**Minimum optical phonon frequency, formation energy, maximum zone-centre phonon frequency without LO shift and lattice parameter a in a set of crystals of space group Im-3m that contain germanium**

The table covers 12 crystals of space group Im-3m that contain germanium. Its columns give the minimum optical phonon frequency, formation energy, maximum zone-centre phonon frequency without LO shift and lattice parameter a, computed with PET-OMat-S in UPET.

| crystal | min. optical phonon at Γ (cm⁻¹) | formation energy (eV/atom) | max. phonon at Γ, no LO shift (cm⁻¹) | a (Å) |
|---|---|---|---|---|
| Zr4Pt7Ge6 | -87 | -0.7160 | 228.0 | 8.3733 |
| Ti4Pd7Ge6 | -75 | -0.5238 | 238.9 | 8.1630 |
| Hf4Pt7Ge6 | -73 | -0.6429 | 227.8 | 8.3381 |
| Ti4Ir7Ge6 | -68 | -0.5842 | 285.2 | 8.0729 |
| MnNi4Ge3 | -60 | -0.1496 | 247.4 | 5.8555 |
| TiNi4Ge3 | -52 | -0.2386 | 242.4 | 5.9167 |
| InNi4Ge3 | -44 | -0.0369 | 229.4 | 6.0397 |
| Zr4Ir7Ge6 | -34 | -0.7572 | 256.9 | 8.2356 |
| AlNi4Ge3 | 12 | -0.2047 | 275.8 | 5.8723 |
| Ti4Ni7Ge6 | 29 | -0.5122 | 279.1 | 7.7155 |
| Hf4Ni7Ge6 | 35 | -0.5774 | 256.6 | 7.8964 |
| Zr4Ni7Ge6 | 50 | -0.6258 | 260.6 | 7.9367 |

The lattice parameter a ranges from 5.8555 Å for MnNi4Ge3 to 8.3733 Å for Zr4Pt7Ge6. Compare the formation energy with the lattice parameter a. In most cases the crystal whose formation energy is higher has the smaller lattice parameter a. Ti4Pd7Ge6 and Zr4Ni7Ge6 break the pattern. With -0.5238 eV/atom against -0.6258 eV/atom, Ti4Pd7Ge6 has the higher formation energy. Its lattice parameter a of 8.1630 Å is larger than the 7.9367 Å of Zr4Ni7Ge6.

Some frequencies in the table are negative. By convention these are imaginary frequencies. Where one appears, the structure is not stable in this form.